Calculated band gaps of crystals that contain strontium

For 15 crystals that contain strontium, the band gaps were computed with HSE06@PBE using GPAW 26.7.0, and the results are collected in the following table. All structures were relaxed beforehand with PBEsol, and these geometries were kept for the present calculations. The column of mean atomic mass is given for reference and follows from the formula alone.

```
crystal             mean atomic mass (u)  band gap (eV)
CsSrF3 (R-3c)                      55.50            8.7
Sr4Cl7F (P-43m)                    51.47            6.3
Sr2HfSnO6 (I4/m)                   56.84            6.0
SrLiP (P-62m)                      41.84            2.2
SrMg3O4 (Pm-3m)                    28.07            3.8
SrCaPb2O6 (I-42m)                  63.81            0.9
CsSr2AsI2 (P-6m2)                 106.15            1.3
Sr2ZrHfO6 (P4mm)                   54.09            5.4
Sr4Te3S (Pm-3m)                    95.67            2.6
SrSi2 (Pnma)                       47.93            1.0
SrHfO3 (P4/mbm)                    62.82            5.5
Sr5Br8Cl2 (P4/n)                   76.55            5.8
SrHfO3 (Imma)                      62.82            5.9
SrHf2PbO6 (P4/nbm)                 74.78            4.5
Sr2ZrHfO6 (P4/mmm)                 54.09            5.4
```

Within this set, the band gap cannot be inferred from the mean atomic mass in any clear way. The mean atomic mass hardly distinguishes SrCaPb2O6 from SrHfO3 (Imma), at 63.81 u and 62.82 u, whereas their band gaps differ markedly, 0.9 eV against 5.9 eV.